### Lattice parameter a, band gap and lattice parameter b in a set of crystals of space group P2/c

Here we look at 6 crystals of space group P2/c. Their lattice parameter a, band gap and lattice parameter b were calculated with LDA, using Quantum ESPRESSO 7.5, and are given in the table. We did not need any calculation for the mean atomic mass, because it comes straight from the formula.

| crystal | a (Å) | band gap (eV) | b (Å) | mean atomic mass (u) |
|---|---|---|---|---|
| ScTaO4 | 4.763 | 4.12 | 5.61 | 48 |
| YTaO4 | 5.067 | 3.98 | 5.35 | 56 |
| LaTaO4 | 5.269 | 3.89 | 5.60 | 64 |
| TaInO4 | 4.791 | 3.72 | 5.74 | 60 |
| YTaS4 | 6.131 | 0.86 | 6.47 | 66 |
| YTaSe4 | 6.423 | 0.42 | 6.79 | 98 |

Looking at the lattice parameter a, the two ends are YTaSe4 (6.423 Å) and ScTaO4 (4.763 Å). In general, the lattice parameter a and the mean atomic mass go up together, although not in every case. One case that goes against this is YTaO4 compared with TaInO4. With a lattice parameter a of 5.067 Å against 4.791 Å, YTaO4 has the larger lattice parameter a, but its mean atomic mass of 56 u is lower than the 60 u of TaInO4. We can follow a single element down its group in ScTaO4 4.763 Å, YTaO4 5.067 Å, LaTaO4 5.269 Å. The lattice parameter a increases at each step. On average, the lattice parameter a is 5.874 Å for the 3 crystals that contain yttrium and 4.941 Å for the rest.